The table lists the outward shift of the neighbours and maximum shift of a host atom of 9 tungsten vacancies, calculated with PBE+D3(BJ) in the unnamed plane-wave code.

\begin{tabular}{lrrrr}
\hline
crystal & crystal structure & defect & mean outward shift of neighbours (Å) & max. shift of a host atom (Å) \\
\hline
NbW3Se6S2 & Cm & W vacancy (site 1 of 3), cell of 23 atoms & 0.02 & 0.40 \\
WMoSe2S2 & P-6m2 & W vacancy, cell of 23 atoms & 0.02 & 0.08 \\
WMoSe4 & P-6m2 & W vacancy, cell of 23 atoms & -0.04 & 0.05 \\
W2SeS3 & Pmm2 & W vacancy (site 4 of 4), cell of 23 atoms & -0.01 & 0.10 \\
WSe2 & P6\_3/mmc & W vacancy, cell of 23 atoms & -0.04 & 0.05 \\
VWS4 & P-6m2 & W vacancy, cell of 23 atoms & 0.00 & 0.07 \\
WMoTe4 & P2\_1/m & W vacancy, cell of 23 atoms & 0.00 & 0.43 \\
NbWSe2S2 & P3m1 & W vacancy, cell of 23 atoms & 0.02 & 0.11 \\
W2Se3S & P3m1 & W vacancy (next to 6 Se), cell of 23 atoms & -0.06 & 0.06 \\
\hline
\end{tabular}

Maximum shift of a host atom and outward shift of the neighbours mostly rise together: a larger maximum shift of a host atom usually means a larger outward shift of the neighbours. An exception: the maximum shift of a host atom of the W vacancy in WMoTe4 is larger than that of the W vacancy in WMoSe2S2 (0.43 Å against 0.08 Å), but its outward shift of the neighbours is smaller (0.00 Å against 0.02 Å).